The band gap, surface energy, ionisation energy and electron affinity given here for 8 films that contain indium are results of PBEsol calculations run in GPAW 26.7.0.

| crystal | crystal structure | film | band gap (eV) | surface energy (J/m²) | ionisation energy (eV) | electron affinity (eV) |
|---|---|---|---|---|---|---|
| GaInAs2(11-20) | P3m1 | 4.1 Å | 1.7 | 0.45 | 5.4 | 3.7 |
| AlIn2P2N(11-20) | P3m1 | 5.8 Å | 0.6 | 0.83 | 5.2 | 4.5 |
| NaInTeSe(100) | C2/m | 12.0 Å | 1.6 | 0.17 | 5.7 | 4.1 |
| Ga2InSbAs2(100) | Imm2 | 8.4 Å | 0.8 | 0.52 | 4.8 | 3.9 |
| AlIn2As3(100) | I-4m2 | 8.4 Å | 1.0 | 0.62 | 5.0 | 4.0 |
| In3SbAs2(100) | I-4m2 | 8.9 Å | 0.7 | 0.48 | 4.7 | 4.0 |
| InAlN2(010) | Pna2_1 | 10.0 Å | 1.3 | 1.88 | 5.6 | 4.3 |
| Ga2In3Sb5(100) | C2 | 20.1 Å | 0.5 | 0.63 | 4.6 | 4.1 |

Most crystals with a larger band gap also show a higher ionisation energy. Compared with AlIn2P2N(11-20), Ga2InSbAs2(100) goes against the tendency. Its band gap is larger (0.8 eV against 0.6 eV), but its ionisation energy is lower (4.8 eV against 5.2 eV). The largest band gap in the table belongs to GaInAs2(11-20), at 1.7 eV, and the smallest to Ga2In3Sb5(100), at 0.5 eV. For the 3 crystals that contain antimony, the mean band gap is 0.7 eV, against 1.2 eV for the rest.